For 8 point defects in crystals that contain tin, the change in volume per atom and substitution energy were calculated with LDA using VASP 6.6.1. The results are given below.

```
crystal    crystal structure                                                                defect  change in volume (%)  substitution energy (eV)
AgAu2Sn                P-6m2                                            Pb-doped, cell of 32 atoms                  0.54                      0.33
Si3Ge3Sn2               P3m1                                            Ga-doped, cell of 32 atoms                 -0.03                     -0.22
ZnSnP2                 I-42d                                            Au-doped, cell of 32 atoms                  0.45                      0.98
AuSn               NiAs type                                            Pb-doped, cell of 32 atoms                  0.52                      0.27
Si5Sn3                   R3m  As-doped, +1.6% biaxial strain in the (0001) plane, cell of 32 atoms                 -0.24                      0.11
InAg6Sn               P4/mmm     Sb-doped, +3% biaxial strain in the (001) plane, cell of 32 atoms                  0.18                      0.20
Ge3Sn                    R3m  Si-doped, +0.5% biaxial strain in the (0001) plane, cell of 28 atoms                 -0.25                      0.16
BeSnAs2                  R3m                                            Si-doped, cell of 28 atoms                 -0.27                      1.69
```

The substitution energy varies without clear dependence on the change in volume per atom in this table. The substitution energy ranges from -0.22 eV for Ga-doped Si3Ge3Sn2 to 1.69 eV for Si-doped BeSnAs2.

The defects considered are neutral. Their energies are given relative to the pure elements as the source and sink of atoms.